### Maximum gap near the Fermi level and maximum atomic spin moment for point defects in crystals that contain oxygen

Using CP2K with LDA, we calculated the maximum gap near the Fermi level and maximum atomic spin moment of 13 point defects in crystals that contain oxygen, and the results are collected in the table.

| crystal | crystal structure | defect | max. gap near the Fermi level (eV) | max. spin moment of an atom (μB) |
|---|---|---|---|---|
| Sn2SeO3 | R-3m | P-doped, cell of 24 atoms | 0.9 | 0.626 |
| SiGeN2O | Cm | N vacancy (next to 2 Ge and 1 Si), cell of 29 atoms | 1.3 | 0.308 |
| In2CdO4 | spinel | 25% Mg | 1.3 | 0.142 |
| MgZn2O3 | Cm | Mg vacancy (site 1 of 2), cell of 23 atoms | 1.5 | 0.386 |
| AlGaIn2O6 | P-6m2 | Zn-doped, cell of 40 atoms | 1.7 | 0.145 |
| Y2O3 | R-3c | As-doped, cell of 30 atoms | 1.8 | 0.759 |
| NaNO3 | R-3c | 16.7% F | 2.3 | 0.461 |
| SnSiO4 | I4_1/amd | Sn vacancy, cell of 35 atoms | 2.6 | 0.000 |
| Si2GeO6 | C2 | Sb-doped, cell of 36 atoms | 2.7 | 0.493 |
| LaScAlBiO6 | R3 | Zn-doped, cell of 40 atoms | 2.9 | 0.084 |
| ScZnAlO4 | Imma | Zn-on-Sc antisite, cell of 28 atoms | 2.9 | 0.136 |
| TiSi2O6 | C222 | Ti vacancy, cell of 35 atoms | 3.1 | 0.909 |
| SiGeO4 | I-4 | Al-doped, +2.25% biaxial strain in the (001) plane, cell of 24 atoms | 4.9 | 0.224 |

Al-doped SiGeO4 has the largest maximum gap near the Fermi level in the table, at 4.9 eV, and P-doped Sn2SeO3 the smallest, at 0.9 eV. Here, maximum atomic spin moment and maximum gap near the Fermi level show no consistent connection. Splitting the table, the 5 crystals that contain silicon average 2.9 eV in maximum gap near the Fermi level, while the others average 1.9 eV.